### Work function and density of states near the Fermi level of films with (11-20) faces that contain nitrogen

The values in the following table, the work function and density of states near the Fermi level of 17 films with (11-20) faces that contain nitrogen, were obtained from PBE calculations in VASP. Before these calculations, the structures were relaxed with PBEsol, which is not the method used for the values themselves.

| crystal | crystal structure | film | work function (eV) | DOS within 0.2 eV of the Fermi level (states/eV per atom) |
|---|---|---|---|---|
| Sc2CuGeN4(11-20) | P-6m2 | 8.5 Å | 3.910 | 0.13 |
| In2SbN(11-20) | R3m | 7.8 Å | 4.159 | 0.15 |
| InBSbN(11-20) | R3m | 9.0 Å | 4.350 | 0.29 |
| HfNbCN(11-20) | P-6m2 | 7.4 Å | 3.080 | 0.30 |
| TaVN2(11-20) | P-6m2 | 8.5 Å | 4.078 | 0.37 |
| Sr2N(11-20) | R-3m | 9.5 Å | 2.235 | 0.40 |
| Ti2CN(11-20) | R-3m | 9.0 Å | 3.629 | 0.44 |
| NbN(11-20) | WC type | 10.3 Å | 4.051 | 0.47 |
| ZrHfN2(11-20) | P-6m2 | 9.4 Å | 3.821 | 0.51 |
| TiW2CN2(11-20) | P-6m2 | 8.6 Å | 4.410 | 0.53 |
| VMoN2(11-20) | P-6m2 | 6.9 Å | 3.827 | 0.57 |
| HfMoCN(11-20) | P3m1 | 8.9 Å | 4.006 | 0.58 |
| WMo3N4(11-20) | P-6m2 | 7.1 Å | 4.309 | 0.59 |
| Nb2CN(11-20) | P-6m2 | 8.9 Å | 3.946 | 0.65 |
| TiNbN2(11-20) | P-6m2 | 8.7 Å | 3.899 | 0.66 |
| TaNbN2(11-20) | P-6m2 | 4.4 Å | 3.997 | 0.91 |
| VN(11-20) | WC type | 4.1 Å | 3.971 | 1.02 |

Among these crystals, Sc2CuGeN4(11-20) has the lowest density of states near the Fermi level, 0.13 states/eV per atom, and VN(11-20) the highest, 1.02 states/eV per atom. The work function does not follow the density of states near the Fermi level in any clear way here.